## Computed lattice parameters c of selected crystals of space group P4_322

This table gives the lattice parameters c of 18 crystals of space group P4_322, as obtained from PBE+U calculations carried out in VASP. The mean atomic mass in the table is not a result of the calculations. It follows directly from the chemical formula.

```
crystal,c (Å),mean atomic mass (u)
MgZnCrO4,8.48,29.4
NaNbFeO4,8.51,33.7
NaNbNiO4,8.73,34.1
NaNbCoO4,8.64,34.1
NaMnRuO4,8.60,34.7
LiCrSbO4,7.86,35.0
LiMnSbO4,8.72,35.4
NbFeCuO4,9.21,39.5
ZnCrRhO4,8.56,40.6
ZnCrCdO4,8.49,42.0
LiTaVO4,8.73,43.3
ZnCoSbO4,8.87,44.3
LiTaCoO4,8.48,44.4
LiCrIrO4,8.31,45.0
NaTaNiO4,8.81,46.7
VAgSbO4,9.05,49.2
TaFeCuO4,9.12,52.0
TaNiAgO4,8.47,58.8
```

The mean atomic mass does not follow the lattice parameter c in any obvious way here. Although the lattice parameter c of ZnCrCdO4 (8.49 Å) is close to that of TaNiAgO4 (8.47 Å), the two differ clearly in mean atomic mass, with 42.0 u and 58.8 u. The mean lattice parameter c is 8.34 Å for the 5 crystals that contain chromium and 8.76 Å for all other entries.